This memo collects calculated density and volume per atom for 9 crystals of space group Cmce. The calculations were run with PBEsol in VASP. Unlike the other columns, the mean atomic mass comes from the formula alone, not from the calculations.

| crystal | mean atomic mass (u) | density (g/cm³) | volume per atom (Å³) |
|---|---|---|---|
| Mg2RuO4 | 30.5 | 4.7 | 10.9 |
| La2CuO4 | 57.9 | 7.2 | 13.3 |
| NiGe2 | 68.0 | 7.7 | 14.7 |
| InCu3O2 | 56.2 | 6.0 | 15.5 |
| PdGe2 | 83.9 | 8.1 | 17.1 |
| PtGe2 | 113.4 | 10.9 | 17.3 |
| InAg3O2 | 78.4 | 7.0 | 18.5 |
| Bi | 209.0 | 11.2 | 30.9 |
| LaBi2 | 185.6 | 9.7 | 31.8 |

The density and the mean atomic mass mostly move in the same direction. A crystal with a higher density usually also has a higher mean atomic mass. Comparing La2CuO4 with InAg3O2 shows an exception. The density of La2CuO4 is higher (7.2 g/cm³ against 7.0 g/cm³), while its mean atomic mass is lower (57.9 u against 78.4 u).

The density ranges from 4.7 g/cm³ for Mg2RuO4 to 11.2 g/cm³ for Bi. The series NiGe2 7.7 g/cm³, PdGe2 8.1 g/cm³, PtGe2 10.9 g/cm³ replaces one element by the next one down its group. The density increases at every step.